I calculated the ionisation energy, band gap and electron affinity of 14 films that contain nitrogen with HSE06, using the unnamed plane-wave code, and collected the results in the following table. The crystal structures used here had been relaxed beforehand with PBEsol.

| crystal | crystal structure | film | ionisation energy (eV) | band gap (eV) | electron affinity (eV) |
|---|---|---|---|---|---|
| Sr10N5Cl2F3(001) | – | 13 Å, Cl at the surface | 3.64 | 2.2 | 1.444 |
| In6PN5(10-10) | P31m | 5.5 Å | 5.50 | 1.5 | 4.027 |
| Sc2GaInN4(010) | P2_1/m | 7.9 Å | 4.45 | 1.6 | 2.830 |
| Mg2SiSnN4(100) | I-4 | 11.8 Å | 5.71 | 0.6 | 5.127 |
| ScGaN2(10-10) | R-3m | 5.4 Å | 3.93 | 1.8 | 2.150 |
| Sc3GaIn2N6(010) | C2/m | 9.6 Å | 4.57 | 1.6 | 2.928 |
| Sc2InN3(10-10) | P-3m1 | 8.4 Å | 3.99 | 0.8 | 3.225 |
| GaIn3N4(11-20) | R3m | 5.2 Å | 5.70 | 1.4 | 4.270 |
| TiSiN2O(010) | Cc | 8.7 Å | 5.84 | 2.9 | 2.897 |
| ScInN2(010) | – | 8 Å, Sc at the surface | 4.54 | 0.6 | 3.922 |
| GaAlN2(110) | – | 8 Å, Al at the surface | 4.82 | 2.2 | 2.673 |
| Al4As3N(10-10) | – | 14 Å, N at the surface | 5.14 | 1.6 | 3.509 |
| Sn3N4(0001) | P6_3/m | 8.6 Å | 6.38 | 1.1 | 5.329 |
| In2PN(110) | Pmc2_1 | 16.6 Å | 5.63 | 1.0 | 4.592 |

Crystals with a larger band gap tended to have a smaller electron affinity. Sn3N4(0001) and ScInN2(010) went against this. With 1.1 eV, Sn3N4(0001) had a larger band gap than ScInN2(010), which had 0.6 eV. Even so, the electron affinity of Sn3N4(0001), 5.329 eV, was larger than that of ScInN2(010), 3.922 eV. A second departure from the tendency appeared for In6PN5(10-10) against Sc2InN3(10-10). The larger band gap belonged to In6PN5(10-10) (1.5 eV, compared with 0.8 eV for Sc2InN3(10-10)), but the electron affinity we calculated for In6PN5(10-10) (4.027 eV) is larger than that for Sc2InN3(10-10) (3.225 eV).